The table lists density and formation energy for 18 crystals of space group R-3m, calculated with PBEsol in GPAW. Mean atomic mass is fixed by the formula and is not a calculated quantity.

```
crystal      density (g/cm³)  formation energy (eV/atom)  mean atomic mass (u)
CaCdF4                 4.813                       -3.05                 38.08
CsICl2                 4.020                       -1.27                 82.68
CoRh                  10.893                        0.09                 80.92
VSnO2                  6.263                       -1.67                 50.41
PtSnO2                 9.957                       -0.68                 86.45
Ca4Li2ZnCd             2.719                       -0.14                 44.00
CePt                  14.736                       -0.37                167.60
MnIn2FeCu4             8.837                        0.13                 74.33
Au5Pt3                19.891                        0.04                196.26
Hg2TeS                 9.796                       -0.06                140.21
Y2SeC                  5.747                       -1.24                 67.20
CuInS2                 4.488                       -0.39                 60.62
Ca3Ta4SnO14            6.870                       -2.88                 53.94
KCu3O2                 4.434                       -0.56                 43.62
LiAu                  10.884                       -0.38                101.95
MnPd                   9.296                        0.10                 80.68
BaP2C                  2.617                       -0.03                 52.82
SrSi2                  3.268                       -0.35                 47.93
```

The highest density belongs to Au5Pt3, at 19.891 g/cm³. The lowest belongs to BaP2C, at 2.617 g/cm³. Density and mean atomic mass tend to rise together: where density is higher, mean atomic mass is mostly higher. Ca3Ta4SnO14 and CsICl2 depart from this. The density of Ca3Ta4SnO14 is higher (6.870 g/cm³ against 4.020 g/cm³), but its mean atomic mass is lower (53.94 u against 82.68 u). CsICl2 has heavier atoms than Ca3Ta4SnO14 yet the lower density. With density equal to mean atomic mass over volume per atom, the explanation is the space each atom of CsICl2 occupies, 34.2 Å³ against 13.0 Å³. Crystals that contain platinum (3 of them) average 14.861 g/cm³ in density. The remaining crystals average 6.330 g/cm³.